r2SCAN calculations in VASP 6.6.1 give the outward shift of the neighbours and maximum atomic spin moment shown below for 10 point defects in crystals that contain chromium.

```
crystal   crystal structure                                      defect  mean outward shift of neighbours (Å)  max. spin moment of an atom (μB)
CrCuS2                  R3m   S vacancy (6-fold site), cell of 27 atoms                                -0.250                             3.116
ZnCr2O4            I4_1/amd                 O vacancy, cell of 27 atoms                                -0.104                             2.938
CrSiTe3                   –  Cr-on-Si antisite, sheet, cell of 30 atoms                                -0.036                             3.327
Cr2NiO4              spinel         Cr-on-Ni antisite, cell of 28 atoms                                 0.016                             3.318
CrSi2                P6_222         Cr-on-Si antisite, cell of 27 atoms                                 0.019                             2.671
ZnCr2Se4             spinel                Cr vacancy, cell of 27 atoms                                 0.040                             3.125
NaCrO2                 R-3m                Na vacancy, cell of 27 atoms                                 0.052                             2.855
NaCrS2                 R-3m                Cr vacancy, cell of 27 atoms                                 0.153                             2.933
MgCr2O4            I4_1/amd                Cr vacancy, cell of 27 atoms                                 0.175                             2.842
CrO2               P4_2/mnm                 O vacancy, cell of 23 atoms                                 0.201                             2.498
```

A larger outward shift of the neighbours mostly goes with a smaller maximum atomic spin moment. Compared with the Cr-on-Si antisite in CrSi2, the Cr vacancy in NaCrS2 has a larger outward shift of the neighbours (0.153 Å, 0.019 Å) and still a larger maximum atomic spin moment (2.933 μB, 2.671 μB). Likewise, the Cr-on-Si antisite in CrSiTe3 has a larger outward shift of the neighbours than the S vacancy in CrCuS2 (-0.036 Å versus -0.250 Å) but a larger maximum atomic spin moment (3.327 μB versus 3.116 μB). The O vacancy in CrO2 shows the largest outward shift of the neighbours here (0.201 Å), while the S vacancy in CrCuS2 shows the smallest (-0.250 Å).